**Computed c-axis thermal expansion coefficient at 300 K, elastic constant C33 and heat capacity at 300 K of crystals that contain tin**

The table holds calculated c-axis thermal expansion coefficient at 300 K, elastic constant C33 and heat capacity at 300 K. It covers 8 crystals that contain tin. The method is PET-OMAD-S, and the program is UPET.

\begin{tabular}{lrrrr}
\hline
crystal & structure & c-axis thermal expansion coefficient at 300 K (×10⁻⁶/K) & C33 (GPa) & isobaric heat capacity at 300 K (J/(K·mol of atoms)) \\
\hline
HfSnSe & P4/nmm & 5.72 & 209.3 & 24.46 \\
Si5Sn & P3m1 & 0.04 & 145.4 & 21.05 \\
SiSn & P-6m2 & 4.37 & 119.3 & 22.52 \\
Si2GeSn & P-4m2 & 7.34 & 98.9 & 22.13 \\
SnPb2S3 & P-3m1 & 24.28 & 69.0 & 26.02 \\
SnTe & R3m & 16.15 & 55.6 & 25.07 \\
BaGaSnH & P3m1 & 23.76 & 44.0 & 20.49 \\
KSnSb & P6\_3mc & 52.45 & 32.9 & 25.19 \\
\hline
\end{tabular}

Crystals with a larger c-axis thermal expansion coefficient at 300 K mostly have a lower elastic constant C33. Compare HfSnSe with Si5Sn. The c-axis thermal expansion coefficient at 300 K of HfSnSe, 5.72 ×10⁻⁶/K, is larger than the 0.04 ×10⁻⁶/K of Si5Sn. The elastic constant C33 of HfSnSe, 209.3 GPa, is higher than the 145.4 GPa of Si5Sn. This goes against the tendency.